### Volume per atom and effective hole mass across a set of crystals that contain titanium

For 11 crystals that contain titanium, the volume per atom and effective hole mass were calculated with PBEsol using VASP, and the results are collected in the following table.

| crystal | structure | volume per atom (Å³) | hole mass (mₑ) |
|---|---|---|---|
| TiGe3O8 | C2/m | 9.68 | 1.4 |
| TiGe3O8 | Immm | 9.69 | 1.5 |
| ZrHfTiSiO8 | I-4 | 10.14 | 2.3 |
| SrCaTi2O6 | Imm2 | 11.47 | 1.8 |
| Ca3HfTi2O9 | P-3m1 | 12.11 | 1.3 |
| PbTiO3 | P4mm | 12.58 | 0.5 |
| HfTiPb2O6 | Imm2 | 13.11 | 0.5 |
| CaTiPb2O6 | P4mm | 13.99 | 0.7 |
| CaTiN2 | I-42d | 14.05 | 1.1 |
| Zr3TiS8 | Pmm2 | 23.03 | 0.4 |
| Ti3SnSe8 | P-4 | 27.51 | 1.2 |

- The two ends of the range in volume per atom are marked by Ti3SnSe8, with 27.51 Å³, and by TiGe3O8 (C2/m), with 9.68 Å³.
- In these crystals, a larger volume per atom generally goes along with a smaller effective hole mass.
- Comparing Ti3SnSe8 with PbTiO3 shows a departure from the tendency: Ti3SnSe8 has the larger volume per atom (27.51 Å³ versus 12.58 Å³) but the larger effective hole mass (1.2 mₑ versus 0.5 mₑ).
- The 8 crystals that contain oxygen have a mean volume per atom of 11.60 Å³, while the mean for the remaining crystals is 21.53 Å³.